## Crystals that contain lithium: formation energy, maximum atomic spin moment, band gap on the k-point mesh and volume per atom

Using PBE+U in VASP, the formation energy, maximum atomic spin moment, band gap on the k-point mesh and volume per atom were calculated for 8 crystals that contain lithium, and these values make up the table below. A gap below 0.1 eV counts as zero.

\begin{tabular}{lrrrrr}
\hline
crystal & structure & formation energy (eV/atom) & max. spin moment of an atom (μB) & gap on the k-point mesh (eV) & volume per atom (Å³) \\
\hline
Li3MnF7 & R3m & -2.90 & 2.97 & 1.79 & 13.14 \\
LiMn2F7 & C2/c & -2.87 & 3.87 & 1.65 & 12.25 \\
Rb2LiNiF6 & Fm-3m & -2.67 & 2.32 & 2.33 & 14.19 \\
LiMnPO4 & Pnma & -2.64 & 4.65 & 4.04 & 11.15 \\
Li3Cr3FeO8 & P-1 & -2.20 & 4.27 & 0.83 & 9.85 \\
LiV2Bi3O8 & Cm & -1.85 & 2.65 & 1.21 & 15.30 \\
Li3Co3AgO6 & P1 & -1.46 & 2.68 & 0.70 & 11.81 \\
LiNiNO4 & Pnma & -1.22 & 1.78 & 1.08 & 11.83 \\
\hline
\end{tabular}

Of all the crystals in the table, LiMnPO4 has the largest band gap on the k-point mesh at 4.04 eV, while Li3Co3AgO6 has the smallest band gap on the k-point mesh at 0.70 eV. Crystals with a larger band gap on the k-point mesh tend to have a lower formation energy, although this is a general tendency and not a strict rule. LiMnPO4 does not follow this trend, however: its band gap on the k-point mesh is larger than that of Li3MnF7 (4.04 eV against 1.79 eV), yet its formation energy, −2.64 eV/atom, is higher than the −2.90 eV/atom of Li3MnF7.